For 7 films with (100) faces, the mean nearest-neighbour distance, surface energy and work function were computed with PBEsol. The program used was VASP. The table summarises the results.

```
crystal,crystal structure,film,mean nearest-neighbour distance (Å),surface energy (J/m²),work function (eV)
CrO2(100),P4_2/mnm,4.4 Å,1.7805,1.1,5.78
RuP2(100),Pnnm,12.8 Å,2.2516,2.8,4.98
VNiPt(100),Imm2,4.0 Å,2.4193,2.7,4.88
PtRuRe2Si2(100),Pmn2_1,3.9 Å,2.3928,2.4,4.81
CoAgIr(100),Imm2,5.4 Å,2.4631,2.3,4.46
Sb2Te3(100),Immm,4.3 Å,2.7888,0.3,4.20
Na2LiTe3(100),Cmcm,14.1 Å,3.0164,0.3,3.77
```

The table suggests an inverse connection between mean nearest-neighbour distance and work function. Crystals with a larger mean nearest-neighbour distance usually show a smaller work function. The trend does not hold for VNiPt(100) and PtRuRe2Si2(100). Although the mean nearest-neighbour distance of VNiPt(100) is larger (2.4193 Å compared with 2.3928 Å), its work function of 4.88 eV is larger than the 4.81 eV of PtRuRe2Si2(100). The work function ranges from 3.77 eV for Na2LiTe3(100) to 5.78 eV for CrO2(100).